**Crystals of space group Cm: Young's modulus, Poisson's ratio and minimum optical phonon frequency**

This table gathers 12 crystals of space group Cm and gives the Young's modulus, Poisson's ratio and minimum optical phonon frequency of each, as PET-OMat-S predicts them in UPET.

```
crystal,Young's modulus (GPa),Poisson's ratio,min. optical phonon at Γ (cm⁻¹)
Na5Sb5P6H2,31,0.2624,44.33
MgZnCd2Te4,38,0.3255,31.43
Ba4Y2ScAlSe10,40,0.2708,32.50
Mg3HgSe2S2,44,0.3482,31.20
Cd5SeS4,46,0.3493,41.49
CdCu3O4,47,0.4291,45.50
AlIn4Sb5,49,0.2942,33.35
GaIn2As2N,86,0.2882,60.19
HfNbAs4,135,0.2623,87.42
ScAl2Ga3N6,227,0.2731,137.05
CoRu,328,0.2174,114.35
ZrHf2TiN4,346,0.2644,121.28
```

Crystals with a higher minimum optical phonon frequency mostly have a higher Young's modulus as well. With a minimum optical phonon frequency of 44.33 cm⁻¹, Na5Sb5P6H2 outranks Mg3HgSe2S2 at 31.20 cm⁻¹. Its Young's modulus, however, comes out lower: 31 GPa for Na5Sb5P6H2 against 44 GPa for Mg3HgSe2S2. The minimum optical phonon frequency ranges from 31.20 cm⁻¹ for Mg3HgSe2S2 up to 137.05 cm⁻¹ for ScAl2Ga3N6. Calculations like these say nothing about whether each crystal can be made, and some of the crystals are purely theoretical.